**Ionisation energy and band gap of films that contain lead**

This table presents the ionisation energy and band gap of 11 films that contain lead. The values were computed with PBE using Quantum ESPRESSO.

| crystal | crystal structure | film | ionisation energy (eV) | band gap (eV) |
|---|---|---|---|---|
| SiPbC2(11-20) | P6_3mc | 6.8 Å | 3.695 | 0.481 |
| MgSnPb4S6(110) | P2/m | 3.6 Å | 3.807 | 0.278 |
| Sn2Pb3Se3S2(11-20) | R-3m | 6.4 Å | 4.246 | 0.288 |
| SnPb2TeS2(11-20) | P3m1 | 6.5 Å | 4.400 | 0.534 |
| SiGe2Pb3(11-20) | P3m1 | 4.5 Å | 4.403 | 0.344 |
| Pb5Se2S3(100) | Imm2 | 6.4 Å | 4.579 | 0.717 |
| Pb3TeSe2(010) | C2/m | 20.2 Å | 4.658 | 0.413 |
| SiPb(11-20) | wurtzite | 4.4 Å | 4.755 | 0.458 |
| Pb2TeS(11-20) | R-3m | 8.9 Å | 4.756 | 1.230 |
| PbSnS2(110) | Pmc2_1 | 14.8 Å | 4.783 | 1.245 |
| Pb2O3(010) | P2_1/c | 11.5 Å | 5.044 | 0.898 |

- As a rule, those crystals whose ionisation energy is higher also have a band gap that is larger.
- An exception is SiGe2Pb3(11-20) compared with SiPbC2(11-20). Its ionisation energy is higher: 4.403 eV versus 3.695 eV. Its band gap is smaller: 0.344 eV versus 0.481 eV.
- At the upper end of the range of ionisation energies stands Pb2O3(010) with 5.044 eV, and at the lower end SiPbC2(11-20) with 3.695 eV.
- With ionisation energies of 4.755 eV and 4.783 eV, SiPb(11-20) and PbSnS2(110) are almost alike in this respect, whereas their band gaps, 0.458 eV and 1.245 eV, are clearly apart.